**Longitudinal speed of sound, density and transverse speed of sound for a set of crystals of space group Pm-3m**

For 10 crystals of space group Pm-3m, the table gives longitudinal speed of sound, density and transverse speed of sound. The values come from MACE-MPA-0 calculations run in MACE.

```
crystal   longitudinal speed of sound (km/s)  density (g/cm³)  transverse speed of sound (km/s)
Ca3ZnO                                   5.2              2.9                              3.03
Sr3ZnO                                   3.9              4.1                              2.37
Ti3AlC                                   8.0              4.2                              4.54
PrB6                                     8.2              4.7                              4.35
Ge4TeS3                                  4.8              4.8                              2.66
Ba3ZnO                                   3.1              4.9                              1.76
Zn3PbSe4                                 3.9              6.7                              2.16
Sb                                       3.4              6.7                              1.90
Ti3TaC4                                  8.9              7.4                              5.45
Hf3TiC4                                  7.0             10.8                              4.28
```

The transverse speed of sound is highest for Ti3TaC4 and lowest for Ba3ZnO, at 5.45 km/s and 1.76 km/s respectively. As a rule, the entries with a higher longitudinal speed of sound are also those with a higher transverse speed of sound. PrB6 and Ti3AlC go against this: PrB6 has the higher longitudinal speed of sound of the two (8.2 km/s against 8.0 km/s), yet its transverse speed of sound is lower, 4.35 km/s against 4.54 km/s.